This memo covers 18 crystals of three elements. Their effective hole mass and effective electron mass come from r2SCAN+rVV10 calculations run in VASP and are given in the table that follows. Keep in mind that the geometries come from an earlier relaxation with rev-vdW-DF2. The mean atomic mass in the table is not a calculated result. It follows directly from the formula.

| crystal | structure | mean atomic mass (u) | hole mass (mₑ) | electron mass (mₑ) |
|---|---|---|---|---|
| CrPCl | P3m1 | 39.5 | 0.947 | 0.943 |
| BaSn3O4 | Cm | 69.7 | 1.209 | 0.544 |
| B2SbN3 | P6_3/mcm | 30.9 | 1.304 | 0.281 |
| B2PN | P-6m2 | 16.7 | 0.126 | 0.266 |
| ZrSnS4 | P-3m1 | 56.4 | 0.769 | 0.510 |
| WMo3O12 | Pm | 41.5 | 1.708 | 0.883 |
| Sc2Ge2S5 | P-3m1 | 43.9 | 0.373 | 0.424 |
| InB2N3 | P6_3/mcm | 29.7 | 1.091 | 0.814 |
| WMoO4 | P-6m2 | 57.3 | 0.494 | 0.643 |
| GeSnO2 | P4mm | 55.8 | 1.160 | 0.279 |
| WMoO6 | Pmc2_1 | 47.0 | 1.714 | 0.789 |
| Pb2Bi2Se5 | P-3m1 | 136.4 | 0.204 | 0.171 |
| TiSnS4 | P-3m1 | 49.1 | 0.777 | 0.744 |
| In2SeS | P-6m2 | 85.2 | 0.256 | 0.135 |
| NiH2O2 | P-3m1 | 18.5 | 1.282 | 1.564 |
| Sr2Bi2Se5 | P-3m1 | 109.8 | 0.454 | 0.237 |
| GeSb2Se4 | R3m | 90.3 | 0.149 | 0.165 |
| MgGeO2 | Cmc2_1 | 32.2 | 1.018 | 0.402 |

Of the crystals listed, WMoO6 has the largest effective hole mass (1.714 mₑ) and B2PN has the smallest effective hole mass (0.126 mₑ). The table shows a positive tendency between effective hole mass and effective electron mass. A larger effective hole mass mostly comes with a larger effective electron mass. When B2SbN3 and CrPCl are compared, the tendency is reversed: B2SbN3 has the larger effective hole mass, 1.304 mₑ against 0.947 mₑ, yet its effective electron mass is smaller, 0.281 mₑ against 0.943 mₑ. GeSnO2 and WMoO4 are a further exception. The effective hole mass is larger for GeSnO2 (1.160 mₑ) than for WMoO4 (0.494 mₑ), but the effective electron mass does not follow, since 0.279 mₑ for GeSnO2 is smaller than 0.643 mₑ for WMoO4. Compare B2SbN3 (effective hole mass 1.304 mₑ) with NiH2O2 (effective hole mass 1.282 mₑ). The effective hole mass is nearly the same, yet the effective electron mass is 0.281 mₑ in one case and 1.564 mₑ in the other. For the 4 crystals that contain selenium, the mean effective hole mass comes to 0.266 mₑ. For all others it comes to 0.998 mₑ.